Listed: maximum shift of a host atom, gap between filled and empty levels and defect formation energy of 13 point defects in crystals that contain lutetium. All values were calculated with r2SCAN in VASP 6.6.1.

```
crystal     crystal structure                                            defect  max. shift of a host atom (Å)  gap between filled and empty levels (eV)  defect formation energy (eV)
RbLuS2                   R-3m                  S interstitial, cell of 29 atoms                          1.027                                       2.7                          1.60
LuNiSb           half-Heusler                  O interstitial, cell of 25 atoms                          0.477                                       0.3                         -1.48
LuYTa2O8                   C2                 Ta interstitial, cell of 25 atoms                          0.296                                       0.6                          5.18
La2LuY3O9                P3m1         O vacancy (site 8 of 9), cell of 44 atoms                          0.074                                       1.4                          7.03
LuNbO4                   P2/c                      Lu vacancy, cell of 23 atoms                          0.311                                       0.6                         15.18
RbLuO2                   R-3m                       O vacancy, cell of 27 atoms                          0.065                                       0.8                          7.11
LuTaO4                   P2/c                  O interstitial, cell of 25 atoms                          0.521                                       4.3                          1.45
LuY2ScO6                   R3  Sc-on-Y antisite (site 1 of 2), cell of 30 atoms                          0.149                                       4.7                          0.35
LuYCl6                    P-6                  O interstitial, cell of 25 atoms                          0.967                                       3.9                          0.45
LuScTa2O8                  C2         O vacancy (site 1 of 4), cell of 23 atoms                          0.143                                       1.4                          6.26
LuScAlInO6                 R3               In-on-Al antisite, cell of 40 atoms                          0.226                                       4.0                          4.01
LuAl3O6                    R3        Al vacancy (site 1 of 3), cell of 39 atoms                          0.466                                       0.8                         11.60
LuScNi2Sb2                R3m               Sc-on-Lu antisite, cell of 24 atoms                          0.042                                       0.3                         -0.08
```

The largest maximum shift of a host atom in the table is found for the S interstitial in RbLuS2 (1.027 Å), the smallest for the Sc-on-Lu antisite in LuScNi2Sb2 (0.042 Å). No clear relation between the gap between filled and empty levels and the maximum shift of a host atom is seen in this table. The 9 crystals that contain oxygen have a mean maximum shift of a host atom of 0.250 Å, the others one of 0.628 Å. Neutral defects are assumed throughout. The energies are referred to exchange of atoms with the pure elements.